# Table of distance to the site's neighbours and change in volume per atom for point defects in crystals that contain silicon

The 13 point defects in crystals that contain silicon in the table come with their distance to the site's neighbours and change in volume per atom. These are SevenNet-0 results from SevenNet.

| crystal | crystal structure | defect | mean distance to neighbours (Å) | change in volume (%) |
|---|---|---|---|---|
| PdPtSi2 | P2_1/m | Au-doped, −3% biaxial strain in the (010) plane, cell of 32 atoms | 2.744 | 0.8 |
| SiGe3 | P3m1 | 12.5% Bi, −0.75% biaxial strain in the (0001) plane | 2.703 | 1.8 |
| Ti2Si3Ge | C2 | Cu-doped, cell of 36 atoms | 2.641 | −0.4 |
| Ni6SiGe | P4/mmm | 8.33% Al | 2.482 | 2.5 |
| NiPdSiGe | Pmc2_1 | Cu-doped, cell of 32 atoms | 2.479 | 0.6 |
| ZnSiAs2 | R3m | 14.3% Ga | 2.468 | 0.4 |
| Si3Ge | P3m1 | P-doped, cell of 64 atoms | 2.380 | −0.2 |
| NiPtSi | half-Heusler | Cu-doped, cell of 24 atoms | 2.368 | −1.0 |
| Co3NiSi8 | I4/mmm | Fe-doped, cell of 48 atoms | 2.351 | 0.0 |
| Co2NiSi6 | P-3m1 | 25% Fe | 2.330 | 0.4 |
| SiSn5C6 | P31m | N-doped, cell of 36 atoms | 2.196 | −0.6 |
| SiGeO4 | Cmmm | Ga-doped, cell of 24 atoms | 1.964 | 2.2 |
| Fe2SiO4 | spinel | Ge-doped, cell of 28 atoms | 1.795 | 1.9 |

Ni6SiGe with 8.33% Al has the largest change in volume per atom here (2.5 %). Cu-doped NiPtSi has the smallest (−1.0 %). In these crystals, change in volume per atom and distance to the site's neighbours do not appear to be related in any clear way.